# Results on mean nearest-neighbour distance and density for crystals that contain arsenic

This report covers 12 crystals that contain arsenic. Their mean nearest-neighbour distance and density were obtained from PET-OMat-S calculations carried out in UPET 0.3.1 and are given in the following table.

```
crystal         structure  mean nearest-neighbour distance (Å)  density (g/cm³)
Al4AsPN2               Pm                               2.0486            3.197
Al2TlAsC             P4mm                               2.2820            5.468
LaCoAsO            P4/nmm                               2.3433            6.984
Al5InAs3P3             Cm                               2.4220            3.408
LiBeAs             P4/nmm                               2.4354            3.474
GaInCdSiAs4           I-4                               2.4790            5.045
Al2GaAs3            I-4m2                               2.4830            4.081
Ga4InAs5             Imm2                               2.5073            5.119
Ga6Sb3As2P             Pm                               2.5097            5.067
Li3As              P6/mmm                               2.5322            1.831
AlGa10InSb8As4         P1                               2.5873            5.159
Al2In4Sb3As3           Cm                               2.6614            4.975
```

No clear relation between density and mean nearest-neighbour distance is apparent in this table.